Formation energy, volume per atom and density of crystals of space group Cmmm

The formation energy, volume per atom and density shown for the following 7 crystals of space group Cmmm were obtained by calculation, with MACE-MPA-0 as the method and MACE as the code. The mean atomic mass in the table follows from the chemical formula alone.

| crystal | formation energy (eV/atom) | mean atomic mass (u) | volume per atom (Å³) | density (g/cm³) |
|---|---|---|---|---|
| Mn3Zn2Au | 0.01 | 82 | 14.7 | 9.261 |
| HfTiNbN3 | -1.51 | 60 | 10.8 | 9.230 |
| Fe14CoNi | 0.01 | 56 | 11.8 | 7.894 |
| NbCrS4 | -0.66 | 46 | 19.3 | 3.926 |
| Sr3ZrTi2O9 | -3.30 | 40 | 13.1 | 5.018 |
| ScTi3O4 | -2.63 | 32 | 10.3 | 5.077 |
| Si3CO8 | -1.83 | 19 | 7.8 | 3.994 |

On the whole, the mean atomic mass and the formation energy rise together: a higher mean atomic mass mostly goes with a higher formation energy. The trend does not hold for Sr3ZrTi2O9 and Si3CO8. Although Sr3ZrTi2O9 has a higher mean atomic mass (40 u versus 19 u), its formation energy is lower, at -3.30 eV/atom compared with -1.83 eV/atom. The mean formation energy is -2.59 eV/atom among the 3 crystals that contain oxygen and -0.54 eV/atom among those that do not.